For 12 crystals that contain zirconium, Quantum ESPRESSO calculations at the PBEsol level give the density, density of states near the Fermi level and volume per atom shown below.

\begin{tabular}{lrrrr}
\hline
crystal & structure & density (g/cm³) & DOS within 0.2 eV of the Fermi level (states/eV per atom) & volume per atom (Å³) \\
\hline
Zr2Al & I4/mcm & 5.694 & 1.091 & 20.359 \\
ZrTiS2 & P4mm & 5.224 & 0.767 & 16.149 \\
Zr3O & P6\_322 & 6.907 & 0.703 & 17.409 \\
ZrTi2NiSi4 & Pmm2 & 5.112 & 0.664 & 14.535 \\
ZrPtGe2 & Pmn2\_1 & 10.320 & 0.393 & 17.360 \\
Zr3TiN4 & R-3m & 7.006 & 0.328 & 11.186 \\
ZrMoP2 & Imm2 & 6.490 & 0.283 & 15.934 \\
ZrHfNi6 & P-6m2 & 10.320 & 0.248 & 12.508 \\
ZrTiSi4 & Amm2 & 4.602 & 0.232 & 15.122 \\
ZrCdH6 & R-3m & 5.815 & 0.190 & 7.484 \\
ZrTiC2 & P4/mmm & 5.937 & 0.157 & 11.406 \\
ZrTi2C3 & Immm & 5.669 & 0.153 & 10.886 \\
\hline
\end{tabular}

As volume per atom rises, density of states near the Fermi level mostly rises too. ZrTiSi4 and Zr3TiN4 break the pattern. The volume per atom of ZrTiSi4 is larger (15.122 Å³ against 11.186 Å³), but its density of states near the Fermi level is lower (0.232 states/eV per atom against 0.328 states/eV per atom).

ZrTiS2 and ZrMoP2 have nearly the same volume per atom (16.149 Å³ and 15.934 Å³) but clearly different densities of states near the Fermi level (0.767 states/eV per atom and 0.283 states/eV per atom). The highest density of states near the Fermi level belongs to Zr2Al (1.091 states/eV per atom), the lowest to ZrTi2C3 (0.153 states/eV per atom).